This table holds calculated formation energy and density of states near the Fermi level for 9 crystals that contain gold. The method was PBE, and the program was Quantum ESPRESSO 7.5.

```
crystal    structure  formation energy (eV/atom)  DOS within 0.2 eV of the Fermi level (states/eV per atom)
Cs2InAuI6     P4/mmm                     −0.9327                                                      0.118
YAuSn         P6_3mc                     −0.8413                                                      0.147
BaAu4Sb2        R-3m                     −0.3536                                                      0.252
LiAu            P2/m                     −0.4770                                                      0.278
Ag3Au       P6_3/mmc                     −0.0387                                                      0.298
YAuAs2        P4/nmm                     −0.7468                                                      0.324
InAgAu3         P3m1                     −0.0706                                                      0.332
Tl2Au         I4/mcm                     −0.0238                                                      0.397
Au2PbBiP        Amm2                      0.1182                                                      0.429
```

Au2PbBiP has the highest density of states near the Fermi level in the table, 0.429 states/eV per atom. The lowest belongs to Cs2InAuI6, with 0.118 states/eV per atom. Where the density of states near the Fermi level is higher, the formation energy is mostly higher too. The tendency fails for YAuAs2 and BaAu4Sb2: density of states near the Fermi level 0.324 states/eV per atom against 0.252 states/eV per atom, formation energy −0.7468 eV/atom against −0.3536 eV/atom. The crystal with the higher density of states near the Fermi level, YAuAs2, has the lower formation energy.